**Calculated density of states near the Fermi level and mean nearest-neighbour distance for crystals of two elements**

For 13 crystals of two elements we calculated the density of states near the Fermi level and mean nearest-neighbour distance with PBE in GPAW, and the table collects those values.

| crystal | structure | DOS within 0.2 eV of the Fermi level (states/eV per atom) | mean nearest-neighbour distance (Å) |
|---|---|---|---|
| YAu2 | I4/mmm | 0.37 | 3.009 |
| LiGa3 | Cu3Au type | 0.38 | 2.891 |
| MgZn | C2/m | 0.32 | 2.789 |
| NbW | Cmme | 0.65 | 2.758 |
| VIr3 | Cu3Au type | 0.58 | 2.710 |
| Al5Mo3 | P4/mmm | 0.72 | 2.708 |
| NbGa2 | P6_222 | 0.71 | 2.703 |
| CuSn | NiAs type | 0.33 | 2.637 |
| MnNi | CsCl type | 0.76 | 2.528 |
| Co7Cu | P4/mmm | 1.11 | 2.479 |
| MnCo3 | P2/m | 1.17 | 2.449 |
| Be2B | antifluorite | 0.25 | 1.984 |
| Si5C3 | P3m1 | 0.22 | 1.912 |

The mean nearest-neighbour distance spans from 1.912 Å for Si5C3 up to 3.009 Å for YAu2. For density of states near the Fermi level and mean nearest-neighbour distance, there's no clear pattern across the table.